A table of crystals that contain aluminium with their shear modulus, elastic constant C12 and maximum zone-centre phonon frequency without LO shift

In the table, 17 crystals that contain aluminium appear with their shear modulus, elastic constant C12 and maximum zone-centre phonon frequency without LO shift. Each value was calculated with SevenNet-l3i5 in SevenNet 0.13.0.

| crystal | shear modulus (GPa) | C12 (GPa) | max. phonon at Γ, no LO shift (cm⁻¹) |
|---|---|---|---|
| Al2GaB3N6 (P3m1) | 66.64 | 238 | 1126.8 |
| Sr3NbAlO7 (I4mm) | 57.74 | 77 | 705.9 |
| Al3InO6 (R-3) | 99.41 | 132 | 702.9 |
| ScAl2GaN4 (P-42m) | 73.79 | 129 | 693.9 |
| Ta2Al3Ni (P6_3/mmc) | 76.83 | 98 | 610.9 |
| ScAlN2 (P4/mmm) | 139.42 | 85 | 598.4 |
| CeAl2Ir2 (I4/mmm) | 36.17 | 90 | 409.3 |
| Mn6AlIn (Pm-3) | 56.03 | 66 | 408.0 |
| Al2Cu2Rh (R3m) | 48.69 | 111 | 375.0 |
| Al3Co2Cu3 (P-6m2) | 43.71 | 131 | 370.9 |
| Al3NiRhRu (P4mm) | 55.12 | 171 | 362.4 |
| Al3NiAg (P3m1) | 38.14 | 95 | 348.2 |
| Al2Ni9Ge (P-3m1) | 76.03 | 148 | 312.2 |
| ScAlCdTe4 (I-4) | 10.71 | 17 | 299.2 |
| Ta4AlTe8 (F-43m) | 24.15 | 43 | 278.2 |
| AlGaCu (half-Heusler) | 23.86 | 77 | 231.6 |
| ZnAlAu (half-Heusler) | 8.40 | 81 | 186.6 |

As a rule, though not without exceptions, the crystals with the higher shear modulus were also those with the higher maximum zone-centre phonon frequency without LO shift. This did not hold for Al2Ni9Ge and CeAl2Ir2. Although the shear modulus was higher for Al2Ni9Ge (76.03 GPa) than for CeAl2Ir2 (36.17 GPa), the maximum zone-centre phonon frequency without LO shift of Al2Ni9Ge (312.2 cm⁻¹) was lower than that of CeAl2Ir2 (409.3 cm⁻¹). We also recorded an exception for ScAlN2 against Al2GaB3N6. With shear modulus values of 139.42 GPa and 66.64 GPa, ScAlN2 was the one with the higher shear modulus, but its maximum zone-centre phonon frequency without LO shift (598.4 cm⁻¹) was lower than that of Al2GaB3N6 (1126.8 cm⁻¹). Of all entries, ScAlN2 had the highest shear modulus (139.42 GPa) and ZnAlAu the lowest shear modulus (8.40 GPa). The 3 crystals that contain nitrogen had a mean shear modulus of 93.28 GPa, against 46.78 GPa for the rest.